Computed distance to the site's neighbours and change in volume per atom across point defects in crystals that contain carbon

The table below lists the distance to the site's neighbours and change in volume per atom of 20 point defects in crystals that contain carbon. I calculate all values with PBE in GPAW.

| crystal | crystal structure | defect | mean distance to neighbours (Å) | change in volume (%) |
|---|---|---|---|---|
| Si6Ge5C | Pmm2 | B-doped, cell of 24 atoms | 1.99 | −1.2 |
| Si4GeC3 | I-42m | N-doped, cell of 32 atoms | 1.99 | −0.6 |
| Si4GeC5 | I-4m2 | Ga-doped, cell of 50 atoms | 2.04 | 0.3 |
| Si3C | P-4m2 | 8.33% P | 2.04 | −0.1 |
| Ti2GeC | P6_3/mmc | V-doped, cell of 32 atoms | 2.07 | −0.8 |
| Si5SnC6 | P3m1 | 16.7% N | 2.08 | −0.8 |
| Si4Ge3C | P-43m | 6.25% Al | 2.08 | 0.4 |
| TiSiC2 | P3m1 | 25% B | 2.10 | 5.5 |
| Si5PbC6 | P3m1 | Sb-doped, cell of 36 atoms | 2.13 | 2.3 |
| Ti2C | Fd-3m | 25% B | 2.16 | 2.1 |
| SiC | I-4m2 | Bi-doped, +0.5% biaxial strain in the (001) plane, cell of 32 atoms | 2.17 | 2.3 |
| Al4C3 | C2/m | Pb-doped, +1.2% biaxial strain in the (11-20) plane, cell of 28 atoms | 2.23 | 2.3 |
| TaVC2 | R-3m | 14.3% Hf | 2.24 | 0.8 |
| Ga2CS | P3m1 | 12.5% Cd, +2% biaxial strain in the (0001) plane | 2.26 | 2.0 |
| WSiC2 | P6_3mc | 12.5% Bi | 2.28 | 3.6 |
| ZrTiC2 | R-3m | 12.5% P | 2.41 | 5.6 |
| TaSi5C6 | P3m1 | 16.7% P | 2.43 | 14.6 |
| SnC | zinc blende | Ge-doped, cell of 32 atoms | 2.49 | 4.1 |
| SiSnC2 | P3m1 | 16.7% Bi | 2.52 | 4.7 |
| Nb2AlC | P6_3/mmc | Cd-doped, −0.75% biaxial strain in the (0001) plane, cell of 32 atoms | 3.02 | 0.8 |

As a rule, though not a strict one, a crystal with a larger distance to the site's neighbours also has a larger change in volume per atom. Against this tendency, Cd-doped Nb2AlC has a larger distance to the site's neighbours than TiSiC2 with 25% B (3.02 Å against 2.10 Å) and yet a smaller change in volume per atom (0.8 % against 5.5 %).